Tabulated density of states near the Fermi level, band gap, mean nearest-neighbour distance and energy above the bulk of single layers that contain tellurium

The table below lists the density of states near the Fermi level, band gap, mean nearest-neighbour distance and energy above the bulk of 8 single layers that contain tellurium, calculated with PBE+D3(BJ) in the unnamed code.

```
crystal     DOS within 0.2 eV of the Fermi level (states/eV per atom)  band gap (eV)  mean nearest-neighbour distance (Å)  energy above the bulk (J/m²)
NbWTe4                                                            0.7           0.00                               2.7433                         0.672
TiTe2                                                             0.5           0.00                               2.7598                         0.629
ZrTiTe2N                                                          0.4           0.00                               2.4767                         0.586
TaGaTe4                                                           0.4           0.00                               2.7954                         0.526
BaZrTe6                                                           0.4           0.00                               3.0938                         0.543
ZrTe2                                                             0.3           0.00                               2.8971                         0.564
HfPtTe2Se2                                                        0.3           0.00                               2.6228                         0.532
HfTeS                                                             0.2           0.00                               2.6551                         0.427
```

Within this set, the mean nearest-neighbour distance does not follow the density of states near the Fermi level in any clear way. The largest mean nearest-neighbour distance in the table belongs to BaZrTe6 (3.0938 Å), the smallest to ZrTiTe2N (2.4767 Å).